The table lists minimum optical phonon frequency and shear modulus for 14 crystals of four elements, calculated with PET-OMat-S in UPET 0.3.1.

```
crystal      structure  min. optical phonon at Γ (cm⁻¹)  shear modulus (GPa)
Mg2TiGeO6           R3                              186                   82
TaNbVSi6            P2                              132                  126
Al3NiRhRu         P4mm                              116                  102
NbNiRuSi2        I-4m2                              100                   65
NiCuRh2F12         P-1                               91                   27
LaCeFe2Ge2        P4mm                               83                   24
NaBiSeS            R3m                               75                   22
Co2Ag3PdSn2         Pm                               61                   25
Al8Ag2PtRu          C2                               49                   20
Sc2ZrNbAg4        Pmm2                               46                   28
Zn2CdNiO4         Amm2                               42                   20
CoAg2SiTe4         I-4                               36                   13
ZrNbSiGe          Pmm2                               27                   40
Mg2Zn4Te3S3       P3m1                               22                   20
```

Among these crystals, TaNbVSi6 has the highest shear modulus, 126 GPa, and CoAg2SiTe4 has the lowest, 13 GPa. There is a general tendency for a higher shear modulus to go with a higher minimum optical phonon frequency.

The tendency does not hold for ZrNbSiGe and NaBiSeS. Although the shear modulus of ZrNbSiGe is higher (40 GPa compared with 22 GPa), its minimum optical phonon frequency of 27 cm⁻¹ is lower than the 75 cm⁻¹ of NaBiSeS. The 4 crystals that contain silver have a mean shear modulus of 22 GPa, compared with 53 GPa for the others.